# Computed bulk modulus, Young's modulus and volume per atom of selected crystals of space group Amm2

Listed here are 13 crystals of space group Amm2 together with their bulk modulus, Young's modulus and volume per atom, each obtained from a PET-OMAD-S calculation in UPET 0.3.1.

| crystal | bulk modulus (GPa) | Young's modulus (GPa) | volume per atom (Å³) |
|---|---|---|---|
| TaNbN2 | 307 | 484.04 | 10.66 |
| Ba2TiSnO6 | 131 | 208.99 | 13.48 |
| HfVSi4 | 146 | 210.94 | 14.32 |
| PdPt5Ge3 | 195 | 106.09 | 15.06 |
| HfTaSi4 | 149 | 207.91 | 15.21 |
| HfNbSi4 | 145 | 218.90 | 15.25 |
| TaNbSi2 | 173 | 150.99 | 15.67 |
| Al4AsP3 | 79 | 103.38 | 21.04 |
| SrHfPt2 | 61 | 76.44 | 21.47 |
| TaCuTe3 | 54 | 58.39 | 24.01 |
| AlIn3Sb3As | 44 | 56.00 | 31.47 |
| GaIn3Sb3As | 44 | 54.43 | 31.54 |
| CsRbAg4I6 | 10 | 12.94 | 38.08 |

- As a rule, though with some exceptions, the crystals with the higher Young's moduli have the smaller volumes per atom.
- HfNbSi4 goes against this trend. Its Young's modulus is higher than that of Ba2TiSnO6, 218.90 GPa against 208.99 GPa. Yet its volume per atom is larger, 15.25 Å³ against 13.48 Å³.
- The 3 crystals that contain niobium have a mean Young's modulus of 284.64 GPa, and the others one of 109.55 GPa.